Crystals of space group Pm-3m: volume per atom and density

The table lists the volume per atom and density of 8 crystals of space group Pm-3m, calculated with PBE in the unnamed code.

| crystal | volume per atom (Å³) | density (g/cm³) |
|---|---|---|
| Fe | 13.4 | 6.9 |
| SiS4 | 18.1 | 2.9 |
| Ti3ZnH | 13.3 | 5.3 |
| Cr | 12.8 | 6.7 |
| Be4Se | 12.4 | 3.1 |
| Na | 39.9 | 1.0 |
| RuGe4P3 | 17.1 | 5.9 |
| Hg2Se3 | 29.7 | 7.1 |

The volume per atom and the density show no systematic relation here. Density is obtained as the mean atomic mass over the volume per atom. For masses in u and volumes in Å³, the quotient is multiplied by 1.6605 to convert to g/cm³. Among the listed crystals, the volume per atom is largest for Na (39.9 Å³) and smallest for Be4Se (12.4 Å³).

The slight overestimate of volumes that is usual for PBE leads to densities slightly below measured ones.